**Crystals that contain nickel compared by density and volume per atom**

VASP calculations at the SG4 level gave the density and volume per atom of the 9 crystals that contain nickel listed here. No calculation enters the mean atomic mass, which follows from the formula.

| crystal | structure | density (g/cm³) | mean atomic mass (u) | volume per atom (Å³) |
|---|---|---|---|---|
| NiSn | NiAs type | 8.8 | 88.7 | 16.7 |
| In2Ni3Ag | P6/mmm | 8.7 | 85.6 | 16.4 |
| Nb3Ni4 | I4/mmm | 9.0 | 73.4 | 13.6 |
| Al3NiCuPt | Amm2 | 8.3 | 66.4 | 13.3 |
| Ti2Al2NiCu2Pt | P-4m2 | 8.2 | 66.3 | 13.5 |
| Ti3Ni2Mo | P4/mmm | 7.1 | 59.5 | 13.9 |
| Al3CoNiCu | Amm2 | 5.9 | 43.7 | 12.3 |
| Al3Ni | Pmmm | 4.2 | 34.9 | 13.9 |
| Ca2Ni2O5 | P4/mmm | 4.6 | 30.8 | 11.0 |

The density is highest for Nb3Ni4 (9.0 g/cm³) and lowest for Al3Ni (4.2 g/cm³). As a rule, a higher density goes with a higher mean atomic mass in this table. One exception: Nb3Ni4 has a higher density than NiSn (9.0 g/cm³ against 8.8 g/cm³), while its mean atomic mass is lower (73.4 u against 88.7 u). The calculations say nothing about whether all of these crystals can be made. Some have been described only on paper.